**Calculated ionisation energy and band gap of films with (001) faces**

In this exercise we examine 12 films with (001) faces. The table reports their ionisation energy and band gap, each calculated with LDA as implemented in VASP 6.6.1. Before these calculations, the structures were relaxed with a different method, PBE.

| crystal | crystal structure | film | ionisation energy (eV) | band gap (eV) |
|---|---|---|---|---|
| AgCl(001) | rock salt | 16.8 Å | 5.9 | 0.765 |
| Ge(001) | diamond | 10.1 Å, H-capped | 4.9 | 0.732 |
| ZrO2(001) | P2_1/c | 5.3 Å | 7.4 | 3.799 |
| ScGaO3(001) | C2/m | 11.7 Å | 6.9 | 2.364 |
| BaO2(001) | I4/mmm | 3.5 Å | 4.6 | 2.550 |
| SiGe2Sn(001) | C2/m | 7.1 Å, H-capped | 4.8 | 0.890 |
| ZrHfO4(001) | P2_1/c | 5.4 Å | 7.0 | 3.378 |
| HfO2(001) | Pbca | 5.1 Å | 7.6 | 3.002 |
| LaNbO4(001) | I4_1/a | 11.7 Å | 7.2 | 3.789 |
| Sn(001) | diamond | 10.0 Å, H-capped | 5.0 | 0.393 |
| TiO2(001) | C2/m | 12.7 Å | 7.3 | 2.377 |
| SiO2(001) | P4_12_12 | 7.1 Å | 8.4 | 3.424 |

The ionisation energy is highest for SiO2(001), which reaches 8.4 eV, and lowest for BaO2(001), which has 4.6 eV. A general tendency may be observed here: the higher the ionisation energy, the larger, as a rule, the band gap.

One exception is AgCl(001). Its ionisation energy of 5.9 eV exceeds the 4.6 eV of BaO2(001), while its band gap, at 0.765 eV, is smaller than that of BaO2(001), at 2.550 eV. A further exception should be recorded. Of HfO2(001) and LaNbO4(001), it is HfO2(001) that has the higher ionisation energy (7.6 eV, compared with 7.2 eV for LaNbO4(001)). Nevertheless, its band gap is smaller, with 3.002 eV for HfO2(001) and 3.789 eV for LaNbO4(001). A comparison of LaNbO4(001) and TiO2(001) is instructive. Their ionisation energies nearly coincide, at 7.2 eV and 7.3 eV, while their band gaps are 3.789 eV and 2.377 eV.